### Computed maximum zone-centre phonon frequency without LO shift, minimum optical phonon frequency, minimum direct gap and mean nearest-neighbour distance for crystals of space group I4/mmm that contain nitrogen

The table we put together listed the maximum zone-centre phonon frequency without LO shift, minimum optical phonon frequency, minimum direct gap and mean nearest-neighbour distance of 7 crystals of space group I4/mmm that contain nitrogen, all calculated with LDA in VASP 6.6.1.

```
crystal  max. phonon at Γ, no LO shift (cm⁻¹)  min. optical phonon at Γ (cm⁻¹)  minimum direct gap (eV)  mean nearest-neighbour distance (Å)
Th2TeN2                                 549.3                               72                      1.5                               2.5620
Th2SeN2                                 579.8                               67                      1.7                               2.5221
Sc2InN3                                 583.0                              134                      0.4                               2.1990
Sc2GaN3                                 664.7                               70                      0.3                               2.1369
KCu2BN2                                1644.6                             -160                      1.1                               1.8300
KLi2BN2                                1715.3                               99                      3.9                               1.8256
Li2CN2                                 2096.4                              294                      3.4                               1.5433
```

For mean nearest-neighbour distance, the range ran from 1.5433 Å for Li2CN2 up to 2.5620 Å for Th2TeN2. The crystal first in the order by mean nearest-neighbour distance was last in the order by maximum zone-centre phonon frequency without LO shift, and so on down the whole list. In the table we put up, a negative frequency stood for an imaginary one, and that meant the structure was not stable in this form.